## Summary of mean nearest-neighbour distance, work function and density of states near the Fermi level across films with (10-11) faces

For 6 films with (10-11) faces, the table lists mean nearest-neighbour distance, work function and density of states near the Fermi level. These are calculated values, obtained with PBE in CP2K 2026.2.

| crystal | crystal structure | film | mean nearest-neighbour distance (Å) | work function (eV) | DOS within 0.2 eV of the Fermi level (states/eV per atom) |
|---|---|---|---|---|---|
| GeSb2Te4(10-11) | R-3m | 7.5 Å | 2.867 | 4.91 | 0.656 |
| Ni3S2(10-11) | R32 | 12.2 Å | 2.235 | 4.65 | 0.539 |
| Te6Se(10-11) | – | 15 Å, Se at the surface | 2.799 | 5.56 | 0.506 |
| Mo2N(10-11) | R-3m | 7.3 Å | 2.101 | 3.96 | 0.660 |
| Te6S(10-11) | – | 15 Å, S at the surface | 2.762 | 5.94 | 0.460 |
| Al4Cd(10-11) | R-3m | 7.5 Å | 2.756 | 4.07 | 0.412 |

There is a general tendency for the work function to be larger where the mean nearest-neighbour distance is larger. The trend breaks down for GeSb2Te4(10-11) and Te6S(10-11). Although GeSb2Te4(10-11) has the larger mean nearest-neighbour distance of the two (2.867 Å and 2.762 Å), its work function is smaller than that of Te6S(10-11) (4.91 eV and 5.94 eV). Split the table into the 3 crystals that contain tellurium and the rest, and the mean work function is 5.47 eV in the first group and 4.23 eV in the second.